## Table of defect formation energy and density of states near the Fermi level, tin vacancies in crystals that contain tin

Calculation setup: r2SCAN, code GPAW 26.7.0. The table gives defect formation energy and density of states near the Fermi level for 8 tin vacancies in crystals that contain tin.

| crystal | crystal structure | defect | defect formation energy (eV) | DOS within 0.4 eV of the Fermi level (states/eV per atom) |
|---|---|---|---|---|
| Si3GeSn2 | P3m1 | Sn vacancy (site 2 of 2), cell of 23 atoms | 0.121 | 0.26 |
| CdSnTeSe | R3m | Sn vacancy, cell of 27 atoms | 0.395 | 0.25 |
| Cu5AgSn2 | Pmm2 | Sn vacancy (site 2 of 2), cell of 31 atoms | 1.476 | 0.28 |
| Cu3Sn | P6_3/mmc | Sn vacancy, cell of 23 atoms | 1.558 | 0.28 |
| Si5Ge4Sn3C4 | P3m1 | Sn vacancy (next to 3 C), cell of 47 atoms | 1.661 | 0.19 |
| Si3Sn | P-6m2 | Sn vacancy, cell of 31 atoms | 2.273 | 0.14 |
| GeSn | P-3m1 | Sn vacancy (next to 4 Ge), cell of 31 atoms | 2.777 | 0.16 |
| Si2GeSn | P3m1 | Sn vacancy, cell of 35 atoms | 2.984 | 0.18 |

- In most cases, the crystal with the higher density of states near the Fermi level has the lower defect formation energy.
- The Sn vacancy in Cu3Sn and the Sn vacancy in CdSnTeSe do not fit the tendency. The density of states near the Fermi level of the Sn vacancy in Cu3Sn is higher (0.28 states/eV per atom against 0.25 states/eV per atom), while its defect formation energy is higher (1.558 eV against 0.395 eV).
- A further exception is the Sn vacancy in Si2GeSn against the Sn vacancy in Si3Sn. The Sn vacancy in Si2GeSn has 0.18 states/eV per atom for density of states near the Fermi level and the Sn vacancy in Si3Sn has 0.14 states/eV per atom, so the Sn vacancy in Si2GeSn has the higher density of states near the Fermi level, while the defect formation energy of the Sn vacancy in Si2GeSn (2.984 eV) is higher than that of the Sn vacancy in Si3Sn (2.273 eV).
- Defect formation energy ranges from 0.121 eV for the Sn vacancy in Si3GeSn2 to 2.984 eV for the Sn vacancy in Si2GeSn.

The defects are neutral, and their energies are for atoms exchanged with the pure elements.